**Gap between filled and empty levels and maximum atomic spin moment of gallium-doped crystals that contain oxygen**

For 9 gallium-doped crystals that contain oxygen, the gap between filled and empty levels and maximum atomic spin moment were calculated at the PBE level using CP2K 2026.2. The results are collected in the following table.

| crystal | crystal structure | defect | gap between filled and empty levels (eV) | max. spin moment of an atom (μB) |
|---|---|---|---|---|
| HgSO4 | – | Ga-doped, sheet, cell of 24 atoms | 0.4 | 0.80 |
| HfTiPb2O6 | P4mm | Ga-doped, cell of 30 atoms | 0.7 | 0.75 |
| PbSbClO2 | Cmcm | Ga-doped, cell of 30 atoms | 0.6 | 0.74 |
| MgSn2O3 | P2_1/m | Ga-doped, cell of 24 atoms | 0.0 | 0.67 |
| TiSnO4 | I-4m2 | Ga-doped, cell of 30 atoms | 0.1 | 0.33 |
| HfSiO4 | F-43m | Ga-doped, cell of 24 atoms | 0.0 | 0.12 |
| ZrHfGe2O8 | I-4 | Ga-doped, cell of 24 atoms | 0.0 | 0.12 |
| HfGe2SnO8 | I-4 | Ga-doped, cell of 48 atoms | 0.0 | 0.11 |
| LaTi2TaO8 | I-4m2 | Ga-doped, cell of 36 atoms | 0.0 | 0.11 |

The maximum atomic spin moment and the gap between filled and empty levels tend to rise together: where the maximum atomic spin moment is larger, the gap between filled and empty levels is usually larger too. The trend does not hold for every pair. Ga-doped HgSO4 has the larger maximum atomic spin moment (0.80 μB against 0.75 μB), yet its gap between filled and empty levels is smaller than that of Ga-doped HfTiPb2O6 (0.4 eV against 0.7 eV).